Calculated formation energy, volume per atom and density for crystals that contain aluminium

I ran PBE calculations in ABINIT for 16 crystals that contain aluminium, and the table collects their formation energy, volume per atom and density. I took the mean atomic mass straight from the formula, not from the calculations.

| crystal | structure | formation energy (eV/atom) | volume per atom (Å³) | density (g/cm³) | mean atomic mass (u) |
|---|---|---|---|---|---|
| Al4AsN3 | P-43m | -0.7933 | 13.32 | 3.505 | 28 |
| Al5InN6 | R3 | -1.1152 | 11.44 | 4.037 | 28 |
| YAl3 | Fm-3m | -0.0778 | 20.06 | 3.515 | 42 |
| Al2Cd | I4/mmm | 0.1113 | 18.91 | 4.869 | 55 |
| Al5GaN6 | R3 | -1.2462 | 10.84 | 3.687 | 24 |
| TiTaNbAl9 | Fmm2 | -0.3873 | 15.95 | 4.899 | 47 |
| AlGaPN | Pmm2 | -0.4766 | 15.54 | 3.786 | 35 |
| AlGaInSb3 | P3m1 | -0.1330 | 32.23 | 4.953 | 96 |
| TaAl | WC type | -0.1902 | 17.28 | 9.989 | 104 |
| ScAlN2 | P3m1 | -1.4495 | 12.55 | 3.307 | 25 |
| Al3Mo2 | I4/mmm | -0.0965 | 15.49 | 5.849 | 55 |
| AlGa2As2N | I-4m2 | -0.1819 | 19.08 | 4.790 | 55 |
| Al2O3 | R-3 | -2.9158 | 9.22 | 3.672 | 20 |
| Al3GaP4 | P-43m | -0.5825 | 20.89 | 2.728 | 34 |
| Al3PN2 | I-4m2 | -0.9055 | 13.42 | 2.886 | 23 |
| Na2ZrAlBO6 | R3m | -2.4685 | 13.35 | 3.064 | 25 |

The largest volume per atom in the table belongs to AlGaInSb3 (32.23 Å³), the smallest to Al2O3 (9.22 Å³). On the whole, formation energy rises with volume per atom in this table, with some exceptions.

One exception is Al3GaP4: its volume per atom is larger than that of Al3Mo2 (20.89 Å³ against 15.49 Å³), yet its formation energy is lower (-0.5825 eV/atom against -0.0965 eV/atom). For Al3PN2 the volume per atom is 13.42 Å³ and for Na2ZrAlBO6 it is 13.35 Å³, nearly the same, while the formation energy is -0.9055 eV/atom for Al3PN2 and -2.4685 eV/atom for Na2ZrAlBO6.